# Calculated density and volume per atom for crystals that contain silver

This table holds calculated density and volume per atom for 12 crystals that contain silver. The method was MACE-MPA-0, run in MACE. Bear in mind that the mean atomic mass is not a computed value. The formula fixes it.

```
crystal,structure,density (g/cm³),volume per atom (Å³),mean atomic mass (u)
LiAgF2,R-3m,5.008,12.67,38.2
AlGaAg2O4,P-3m1,6.503,12.02,47.1
ZnAg2SnO4,C2/m,6.776,14.21,58.0
LiAg3O2,Ibam,6.870,14.61,60.4
AgSb3,Cu3Au type,7.731,25.41,118.3
In4CuAg,I422,8.016,21.77,105.1
TmYAg2,Heusler,8.259,23.80,118.4
Zn2CuAg,P4/mmm,8.619,14.55,75.5
AgMo,WC type,10.265,16.49,101.9
AgPd3,Cu3Au type,11.093,15.98,106.8
NiCu7Ag2Pt2,Pmmm,11.323,13.56,92.5
Ag2Pt,CdI2 type,13.495,16.85,136.9
```

On the whole, a crystal with a larger volume per atom also has a higher mean atomic mass. This is a tendency, not a law. LiAg3O2 is an exception. Its volume per atom is larger than that of NiCu7Ag2Pt2 (14.61 Å³ against 13.56 Å³). Yet its mean atomic mass is lower: 60.4 u against 92.5 u. Another counter-example is AgSb3 compared with Ag2Pt. The larger volume per atom belongs to AgSb3, with 25.41 Å³ against 16.85 Å³. Even so, AgSb3 has a mean atomic mass of 118.3 u, which is lower than the 136.9 u of Ag2Pt. The largest volume per atom belongs to AgSb3, with 25.41 Å³. The smallest volume per atom belongs to AlGaAg2O4, with 12.02 Å³. Split the table in two. The 3 crystals that contain oxygen have a mean volume per atom of 13.61 Å³. The others have a mean of 17.90 Å³.